### Data on crystals of space group R-3m: Young's modulus and mean nearest-neighbour distance

Listed here are 9 crystals of space group R-3m together with their Young's modulus and mean nearest-neighbour distance, which were computed with r2SCAN+D3(BJ) using the unnamed plane-wave code.

```
crystal     Young's modulus (GPa)  mean nearest-neighbour distance (Å)
ScInN2                        305                               2.2645
Sc3Zn2GaO8                    204                               2.0126
GaInN2                        285                               2.1825
Bi2Se2S                        52                               2.8684
Sb2Se2S                        55                               2.7995
GaAlN2                        474                               2.0443
As2Te3                         57                               2.8527
Bi2Sb2S3                       52                               2.8105
ScZn2Ga3O8                    214                               1.9830
```

There is a general tendency for the mean nearest-neighbour distance to be smaller in crystals whose Young's modulus is higher. This is not without exceptions. ScInN2, whose Young's modulus of 305 GPa is higher than that of Sc3Zn2GaO8 (204 GPa), has a mean nearest-neighbour distance of 2.2645 Å, which is larger than the 2.0126 Å of Sc3Zn2GaO8.